**Density and band gap computed for crystals that contain sulfur**

The table lists 14 crystals that contain sulfur with their density and band gap. Every value comes from my PBE+U calculations in SIESTA 5.4.2.

| crystal | structure | density (g/cm³) | band gap (eV) |
|---|---|---|---|
| ZrGe2S2O4 | P1 | 3.719 | 1.972 |
| Li2H2SO | Pm | 1.549 | 3.170 |
| TiGe2S2O4 | P1 | 3.252 | 2.214 |
| ZrTi3S2O6 | C2/m | 4.086 | 0.376 |
| Na2H2SO | Pm | 1.774 | 2.866 |
| Mg2CrSO8 | Amm2 | 2.964 | 2.726 |
| NbVS5 | Pmn2_1 | 2.476 | 0.643 |
| WSO6 | P4mm | 5.029 | 1.004 |
| FeSO4 | Cmcm | 3.577 | 2.414 |
| MnFeS2O8 | Amm2 | 3.486 | 2.616 |
| Ta3VS10 | Amm2 | 3.846 | 0.515 |
| Ge2SnS2O4 | P1 | 3.946 | 1.343 |
| ZrHf2TiS8 | I-4 | 5.058 | 0.922 |
| MnFeS2O8 | C2/m | 3.488 | 2.791 |

There is a loose tendency for crystals with a higher density to have a smaller band gap. I'd point out FeSO4 and NbVS5 as a counterexample. FeSO4 has a density of 3.577 g/cm³ and NbVS5 one of 2.476 g/cm³, while their band gaps are 2.414 eV and 0.643 eV, so the band gap of FeSO4 is larger. Among the 11 crystals that contain oxygen, the mean band gap is 2.136 eV, compared with 0.693 eV for the remaining ones.